Data for films that contain bismuth: mean nearest-neighbour distance and surface energy

The table lists the mean nearest-neighbour distance and surface energy of 15 films that contain bismuth, calculated with SevenNet-l3i5 in SevenNet.

```
crystal           crystal structure    film  mean nearest-neighbour distance (Å)  surface energy (J/m²)
Li2NbBiO6(11-20)                R-3  10.5 Å                               1.9722                  0.802
Bi4PClO4(010)                  C2/m   7.8 Å                               2.3197                  0.425
TiCoBi(110)            half-Heusler   4.2 Å                               2.3496                  0.881
Bi2SeO2(101)                 I4/mmm  11.1 Å                               2.3869                  0.387
GaNi2Bi(010)                 Pmc2_1   6.0 Å                               2.4481                  0.410
Mn2BiSb(11-20)                P-6m2   4.2 Å                               2.6630                  0.679
AlGaBi2(11-20)                 P3m1   8.9 Å                               2.7349                  0.307
RhBi(10-10)               NiAs type   3.6 Å                               2.7753                  0.728
NaBiTe2(11-20)                 R-3m   4.5 Å                               2.9394                  0.161
TlBiSeS(100)                   C2/m  22.6 Å                               2.9473                  0.121
GaInBi2(001)               P4_2/nmc  14.8 Å                               3.0010                  0.119
Bi4Te3(11-20)                  R-3m   8.9 Å                               3.0035                  0.267
BaCd2BiSb(11-20)               P3m1   4.9 Å                               3.0219                  0.282
InBi(100)                    P4/nmm   7.4 Å                               3.0887                  0.340
NaBi(101)                    P4/mmm  16.9 Å                               3.2863                  0.215
```

No crystal in the table exceeds TiCoBi(110) in surface energy (0.881 J/m²), and none falls below GaInBi2(001) (0.119 J/m²). The table shows a broad inverse relation between mean nearest-neighbour distance and surface energy: a larger mean nearest-neighbour distance usually accompanies a lower surface energy. Counter to this, InBi(100) combines a larger mean nearest-neighbour distance than NaBiTe2(11-20) (3.0887 Å against 2.9394 Å) with a higher surface energy (0.340 J/m² against 0.161 J/m²). The tendency also fails for RhBi(10-10) relative to Bi2SeO2(101). With a larger mean nearest-neighbour distance (2.7753 Å against 2.3869 Å), RhBi(10-10) has a surface energy of 0.728 J/m², which is higher than the 0.387 J/m² of Bi2SeO2(101). TiCoBi(110) (mean nearest-neighbour distance 2.3496 Å) and Bi2SeO2(101) (mean nearest-neighbour distance 2.3869 Å) are nearly equal in mean nearest-neighbour distance but not in surface energy, which is 0.881 J/m² for TiCoBi(110) and 0.387 J/m² for Bi2SeO2(101).